Listed below are 16 crystals of space group P4/mmm that contain oxygen with their elastic constant C44, Poisson's ratio and bulk modulus, all calculated with SevenNet-0 using SevenNet.

```
crystal    C44 (GPa)  Poisson's ratio  bulk modulus (GPa)
Cs2YTa2O8       3.24            0.340                55.5
Ca2SO          40.85            0.225                67.2
Ba2LiScO4      23.13            0.260                67.4
Ba2InAgO4       8.61            0.354                71.3
Ba2LiGaO4      21.39            0.308                74.8
Ba2LiAlO4      24.15            0.310                78.5
BaCaSn2O6      59.39            0.275               137.7
Sr2NbSnO6      52.73            0.286               140.3
LaTiSeO2       15.82            0.357               141.5
BaSn2PbO6      71.77            0.269               143.1
KLaHf2O6       72.21            0.278               168.5
LaLuGa2O6      19.90            0.384               184.2
LaYAl2O6      112.76            0.265               193.3
LaAl2BiO6     121.52            0.269               197.6
CaZrAl2O6     110.16            0.261               200.0
LuScAl2O6      74.42            0.296               220.3
```

A higher elastic constant C44 mostly goes with a higher bulk modulus in this table. Compared with LaTiSeO2, Ca2SO goes against the tendency. Its elastic constant C44 is higher (40.85 GPa against 15.82 GPa), but its bulk modulus is lower (67.2 GPa against 141.5 GPa). The elastic constant C44 ranges from 3.24 GPa for Cs2YTa2O8 to 121.52 GPa for LaAl2BiO6. Calculations of this kind do not show whether all of these crystals can be made. Some of them exist only on paper.